Below are 9 point defects in crystals that contain sulfur with their maximum atomic spin moment and maximum gap near the Fermi level, all computed at the PBEsol level using SIESTA.

```
crystal  crystal structure                                                                      defect  max. spin moment of an atom (μB)  max. gap near the Fermi level (eV)
CrAgS2                 R3m  S-on-Ag antisite, −2% biaxial strain in the (0001) plane, cell of 28 atoms                               2.9                                 0.5
Si2P2S              Cmc2_1                                                 P vacancy, cell of 29 atoms                               0.4                                 0.5
Mn2SeS                R-3m                                          S-on-Se antisite, cell of 28 atoms                               4.1                                 0.6
VBS4                   I-4                                                  Ge-doped, cell of 30 atoms                               0.1                                 0.6
K2MnS2                Ibam                                                                    12.5% Ba                               4.1                                 0.7
CaS                 I4/mmm   H interstitial, −1.5% biaxial strain in the (001) plane, cell of 33 atoms                               0.4                                 0.8
Rb2MnS2               Ibam                                                                    12.5% Ba                               4.2                                 0.8
ZnS                 P6_3mc                                                                     12.5% N                               0.7                                 1.2
MoS2                     –                                            P-doped, sheet, cell of 36 atoms                               0.3                                 1.5
```

In this table, maximum atomic spin moment and maximum gap near the Fermi level show no clear relation.